# Distance to the site's neighbours, change in volume per atom, substitution energy and maximum gap near the Fermi level across sulfur-doped crystals

What follows is a table of 16 sulfur-doped crystals, each given with its distance to the site's neighbours, change in volume per atom, substitution energy and maximum gap near the Fermi level. None of these figures was measured: they come from calculations with r2SCAN, carried out in VASP.

```
crystal   crystal structure                     defect  mean distance to neighbours (Å)  change in volume (%)  substitution energy (eV)  max. gap near the Fermi level (eV)
Si3Bi2O9             P6_3/m  S-doped, cell of 28 atoms                            2.110                  5.86                       4.2                               3.870
LiF               rock salt  S-doped, cell of 54 atoms                            2.244                  5.30                       8.2                               7.126
Si2GeN4                Imma  S-doped, cell of 28 atoms                            2.212                  5.25                       4.3                               1.524
BN                 wurtzite  S-doped, cell of 36 atoms                            1.796                  4.35                       8.9                               4.580
SiC                  P6_3mc  S-doped, cell of 32 atoms                            2.281                  3.57                       2.9                               0.485
NaCl              rock salt  S-doped, cell of 32 atoms                            2.837                  0.73                       3.8                               4.747
CsCl              rock salt  S-doped, cell of 32 atoms                            3.543                  0.33                       3.7                               4.019
Ga5BP6                 P3m1  S-doped, cell of 36 atoms                            2.413                  0.33                       0.7                               0.817
CuCl            zinc blende  S-doped, cell of 32 atoms                            2.154                 -0.15                       0.2                               1.070
RbBr              rock salt  S-doped, cell of 32 atoms                            3.441                 -0.25                       3.4                               3.847
Ca2AsCl                P3m1  S-doped, cell of 36 atoms                            2.774                 -0.64                       1.6                               2.108
MgSe               wurtzite  S-doped, cell of 36 atoms                            2.474                 -0.82                      -0.3                               3.380
Cd2TeSe                 R3m  S-doped, cell of 28 atoms                            2.599                 -0.86                       0.0                               0.612
ZrSe2                Pca2_1  S-doped, cell of 24 atoms                            2.723                 -1.00                      -0.4                               0.915
KIF4                 I4/mcm  S-doped, cell of 24 atoms                            1.782                 -2.72                       1.0                               2.459
CsAg2Br3               Cmcm  S-doped, cell of 24 atoms                            2.499                 -2.77                       1.7                               1.883
```

The spread in substitution energy is bounded by S-doped ZrSe2, at -0.4 eV, and S-doped BN, at 8.9 eV. Crystals with a higher substitution energy tend, on the whole, to have a larger change in volume per atom as well. The tendency does not hold everywhere. For S-doped CsAg2Br3, the substitution energy is 1.7 eV, above the 0.2 eV of S-doped CuCl, but the change in volume per atom of S-doped CsAg2Br3, -2.77 %, is smaller than that of S-doped CuCl, -0.15 %. For the 3 members of the table that contain selenium, the mean substitution energy comes to -0.2 eV. The other crystals reach a mean of 3.4 eV. Only neutral defects are treated, and the energies assume that atoms are exchanged with the pure elements.